Table of band gap, electron affinity and ionisation energy for films that contain gallium

Each row gives one of 15 films that contain gallium, with the band gap, electron affinity and ionisation energy calculated with LDA in CP2K. The geometries used here had been relaxed with r2SCAN.

| crystal | crystal structure | film | band gap (eV) | electron affinity (eV) | ionisation energy (eV) |
|---|---|---|---|---|---|
| Al2GaInSb4(010) | Cm | 6.6 Å | 0.15 | 4.81 | 5.0 |
| GaAlP2(11-20) | P3m1 | 5.8 Å | 1.16 | 4.73 | 5.9 |
| GaInAsN(11-20) | R3m | 5.4 Å | 0.18 | 4.68 | 4.9 |
| GaTlTe2(100) | I4/mcm | 4.2 Å | 0.77 | 4.58 | 5.3 |
| GaAlN2(11-20) | R3m | 4.7 Å | 1.31 | 4.24 | 5.5 |
| Al3Ga2As5(11-20) | R3m | 8.0 Å | 1.11 | 4.17 | 5.3 |
| Al2Ga3InSb6(010) | Cm | 13.1 Å | 0.61 | 4.15 | 4.8 |
| AlGa4Sb5(100) | Imm2 | 4.4 Å | 1.02 | 4.02 | 5.0 |
| GaInSb2(11-20) | R3m | 4.5 Å | 1.00 | 4.01 | 5.0 |
| AlGa3PN3(010) | Cm | 6.7 Å | 1.58 | 4.00 | 5.6 |
| Ga2InP3(110) | Cmc2_1 | 7.7 Å | 1.74 | 3.94 | 5.7 |
| Al2GaInSbAs3(010) | Cm | 4.2 Å | 1.66 | 3.76 | 5.4 |
| Ga4CdAs4S(11-20) | R3m | 4.0 Å | 1.74 | 3.71 | 5.4 |
| Ga2In3P5(100) | C2 | 13.5 Å | 1.07 | 3.68 | 4.7 |
| Al5GaN6(10-10) | P31m | 4.7 Å | 1.96 | 3.60 | 5.6 |

The band gap and the ionisation energy mostly rise together across the table. Ga4CdAs4S(11-20) runs against this: its band gap is larger than that of GaAlP2(11-20) (1.74 eV against 1.16 eV), yet its ionisation energy is lower (5.4 eV against 5.9 eV).